The table lists the maximum zone-centre phonon frequency without LO shift and mean nearest-neighbour distance of 9 crystals that contain titanium, calculated with PBEsol in VASP. Mean atomic masses are obtained from the formula and are not results of the calculations.

| crystal | mean atomic mass (u) | max. phonon at Γ, no LO shift (cm⁻¹) | mean nearest-neighbour distance (Å) |
|---|---|---|---|
| TiGeO4 (P-4m2) | 30.7 | 727.28 | 1.85 |
| TiRuO4 (P2_1/c) | 35.5 | 726.28 | 1.96 |
| TiCuO2 (R-3m) | 35.9 | 682.25 | 1.90 |
| NaTi2AsC (P4mm) | 41.1 | 594.97 | 2.25 |
| BaTiO3 (P4mm) | 46.6 | 523.36 | 2.09 |
| Ti2AlGa (Pmmm) | 48.1 | 323.47 | 2.76 |
| Ti3InC (Pm-3m) | 54.1 | 661.53 | 2.27 |
| Zr2Hf3TiN6 (C2/m) | 70.8 | 567.21 | 2.21 |
| HfTiSe4 (P2_1/m) | 90.4 | 269.57 | 2.61 |

Crystals with a higher mean atomic mass tend to have a lower maximum zone-centre phonon frequency without LO shift. The trend does not hold for Ti3InC and BaTiO3. Although the mean atomic mass of Ti3InC is higher (54.1 u compared with 46.6 u), its maximum zone-centre phonon frequency without LO shift is higher, at 661.53 cm⁻¹ against 523.36 cm⁻¹. The 4 crystals that contain oxygen have a mean maximum zone-centre phonon frequency without LO shift of 664.79 cm⁻¹, compared with 483.35 cm⁻¹ for the others.